For 11 crystals that contain fluorine, I calculated the volume per atom and density with PBEsol in VASP 6.6.1, and the results are in the table below. The average atomic mass column needs no calculation beyond the formula itself.

| crystal | structure | volume per atom (Å³) | mean atomic mass (u) | density (g/cm³) |
|---|---|---|---|---|
| Ba2IBrF2 | P4mm | 26.8 | 87 | 5.37 |
| CsSnF3 | cubic perovskite | 21.0 | 62 | 4.88 |
| LiPdF3 | P6_3/mmc | 13.8 | 34 | 4.11 |
| SrClF | P4/nmm | 19.3 | 47 | 4.07 |
| CaMgF4 | R-3m | 11.6 | 23 | 3.34 |
| HF | rock salt | 5.1 | 10 | 3.27 |
| MgF2 | rutile | 10.9 | 21 | 3.17 |
| LiF | Immm | 8.0 | 13 | 2.69 |
| LiF | P6_3mc | 10.0 | 13 | 2.16 |
| OF2 | Cmmm | 13.9 | 18 | 2.15 |
| NaF | zinc blende | 16.5 | 21 | 2.12 |

- The highest density belongs to Ba2IBrF2 (5.37 g/cm³), while NaF has the lowest (2.12 g/cm³).
- On the whole, the mean atomic mass rises with the density in this table.
- Against this, HF has a higher density than NaF (3.27 g/cm³ against 2.12 g/cm³), while its mean atomic mass is lower: 10 u against 21 u.
- Because density is mean atomic mass over volume per atom, the larger volume per atom of NaF (16.5 Å³, against 5.1 Å³ for HF) outweighs its heavier atoms. That is why NaF is the less dense one.